## Table: bulk modulus and mean nearest-neighbour distance of crystals of space group Pm-3n

You'll find 21 crystals of space group Pm-3n listed below together with their bulk modulus and mean nearest-neighbour distance, each calculated with PBEsol using VASP.

```
crystal  bulk modulus (GPa)  mean nearest-neighbour distance (Å)
OsRe3                   397                               2.5166
W3Si                    299                               2.5244
PtMo3                   292                               2.5519
AlW3                    271                               2.5520
Mo3Si                   269                               2.5030
Cr3Ge                   255                               2.3305
AgMo3                   247                               2.5667
Nb3Ir                   241                               2.6301
Cr3Ga                   241                               2.3339
AlMo3                   241                               2.5346
V3Rh                    237                               2.4293
Nb3Pt                   225                               2.6396
Ta3Si                   212                               2.6120
V3Sb                    191                               2.5087
Nb3Sb                   188                               2.6945
TaNb3                   185                               2.6964
Nb3Pb                   170                               2.7298
Nb3In                   169                               2.7071
Nb3Cd                   168                               2.6935
Zr3Tl                   109                               2.8747
MgZr3                    85                               2.8811
```

Of all the crystals here, MgZr3 has the largest mean nearest-neighbour distance (2.8811 Å) and Cr3Ge the smallest (2.3305 Å). The table suggests that the bulk modulus tends to be lower in crystals whose mean nearest-neighbour distance is larger, at least as a rule. The trend breaks down for AlW3 and V3Rh. Although AlW3 has the larger mean nearest-neighbour distance of the two (2.5520 Å and 2.4293 Å), its bulk modulus is higher than that of V3Rh (271 GPa and 237 GPa). OsRe3 and Mo3Si have almost the same mean nearest-neighbour distance (2.5166 Å and 2.5030 Å), but their bulk modulus differs clearly (397 GPa against 269 GPa).